Calculations with vdW-DF-cx in SIESTA 5.4.2 give the volume per atom and density of states near the Fermi level for each of the 10 crystals of two elements in the table.

| crystal | structure | volume per atom (Å³) | DOS within 0.2 eV of the Fermi level (states/eV per atom) |
|---|---|---|---|
| NiPt | P4/mmm | 13.0 | 1.557 |
| NbW | R-3m | 17.1 | 1.174 |
| TiAl | P4/nmm | 16.4 | 0.928 |
| TiAl3 | I4/mmm | 15.8 | 0.444 |
| PtGe | zinc blende | 21.8 | 0.432 |
| GeSn2 | fluorite | 28.1 | 0.394 |
| CuSn | NiAs type | 18.8 | 0.320 |
| NiGe | Pnma | 13.5 | 0.315 |
| ZnCu | R-3m | 12.5 | 0.273 |
| NaAg2 | cubic Laves | 20.5 | 0.273 |

Comparing the density of states near the Fermi level with the volume per atom, no clear pattern appears in these data.